Table of mean nearest-neighbour distance and surface energy for films that contain bismuth

Calculations with MACE-MPA-0 in MACE give the mean nearest-neighbour distance and surface energy of the 18 films that contain bismuth shown in the table.

\begin{tabular}{lrrrr}
\hline
crystal & crystal structure & film & mean nearest-neighbour distance (Å) & surface energy (J/m²) \\
\hline
CuBiTeO(100) & P4/nmm & 6.1 Å & 2.399 & 0.31 \\
Bi2Se3(001) & Pnma & 11.4 Å & 2.750 & 0.17 \\
TiAlBi2O6(11-20) & R-3 & 5.5 Å & 1.911 & 0.33 \\
Ba2TaBiO6(010) & C2/m & 6.1 Å & 2.128 & 0.50 \\
MnBi(11-20) & NiAs type & 8.6 Å & 2.847 & 0.81 \\
PdPtBiSb(11-20) & P3m1 & 4.2 Å & 2.659 & 0.48 \\
AgSnBi(10-11) & R-3m & 11.5 Å & 2.916 & 0.34 \\
PtBi2(100) & I4/mmm & 5.1 Å & 2.865 & 0.56 \\
Ni3Bi4(001) & C2/m & 16.3 Å & 2.648 & 0.20 \\
CuAuBi(100) & P4/nmm & 10.5 Å & 2.732 & 0.58 \\
KBiS2(11-20) & R-3m & 4.2 Å & 2.697 & 0.21 \\
Al4BiSbAs2(11-20) & R3m & 10.7 Å & 2.520 & 0.46 \\
LaBiO4(001) & C2/c & 4.1 Å & 2.187 & 0.63 \\
Al2BiAs(11-20) & R3m & 6.3 Å & 2.536 & 0.36 \\
CuBiSeO(100) & P4/nmm & 4.0 Å & 2.267 & 0.29 \\
LuBi(001) & rock salt & 15.6 Å & 3.058 & 0.44 \\
LiBiO3(11-20) & R-3c & 5.5 Å & 2.039 & 0.79 \\
NaBiSe2(001) & Fd-3m & 9.1 Å & 2.908 & 0.24 \\
\hline
\end{tabular}

No clear trend connects the surface energy with the mean nearest-neighbour distance for these crystals. The mean nearest-neighbour distance is largest for LuBi(001) and smallest for TiAlBi2O6(11-20), at 3.058 Å and 1.911 Å respectively.